Listed here are the density and maximum zone-centre phonon frequency without LO shift of 10 crystals of space group R3m, as obtained from MACE-MPA-0 calculations run in MACE.

```
crystal,density (g/cm³),"max. phonon at Γ, no LO shift (cm⁻¹)"
GePb9,8.0,154
Al2Ga2Sb3As,4.6,325
Zn3CdO4,5.7,549
Ge3Sn2Te4Se,5.9,172
Mg2ZnCdTe4,4.5,254
Li4MgRh2Pb,6.0,369
In2SbP,5.1,277
RbAgIBr,4.6,99
ZrSi4C5,3.7,812
Zr6GeSnC6,5.5,611
```

Sorting the crystals by maximum zone-centre phonon frequency without LO shift does not bring the density into any recognisable order. Averaged over the 3 crystals that contain germanium, the density is 6.5 g/cm³. The remaining crystals give a mean of 4.9 g/cm³. The density ranges from 3.7 g/cm³ for ZrSi4C5 to 8.0 g/cm³ for GePb9.